We calculated the band gaps of 14 crystals of space group P6_3/mmc with mBJ in VASP 6.6.1 and give the results in the table. Structural relaxation was done first, with PBEsol, and the calculations here were run on the resulting structures. The mean atomic mass is not a calculated result. It follows directly from the formula.

\begin{tabular}{lrr}
\hline
crystal & band gap (eV) & mean atomic mass (u) \\
\hline
BaAgSb & 0.3 & 122.3 \\
Cs3AgO & 2.0 & 104.5 \\
Cs3CuO & 1.9 & 95.7 \\
CsYO2 & 3.8 & 63.5 \\
LuYO3 & 5.3 & 62.4 \\
Li3Bi & 1.1 & 57.4 \\
YAgO2 & 3.2 & 57.2 \\
Ti3Ga & 0.0 & 53.3 \\
AlAgO2 & 2.3 & 41.7 \\
YScO3 & 4.6 & 36.4 \\
Si & 1.1 & 28.1 \\
KLiS2 & 2.9 & 27.5 \\
Li3As & 1.4 & 23.9 \\
KLiO2 & 5.5 & 19.5 \\
\hline
\end{tabular}

The largest band gap in the set belongs to KLiO2 at 5.5 eV, the smallest to Ti3Ga at 0.0 eV. Sorted by band gap, the crystals show no clear pattern in their mean atomic masses. The 8 crystals that contain oxygen have a mean band gap of 3.6 eV, the others one of 1.1 eV.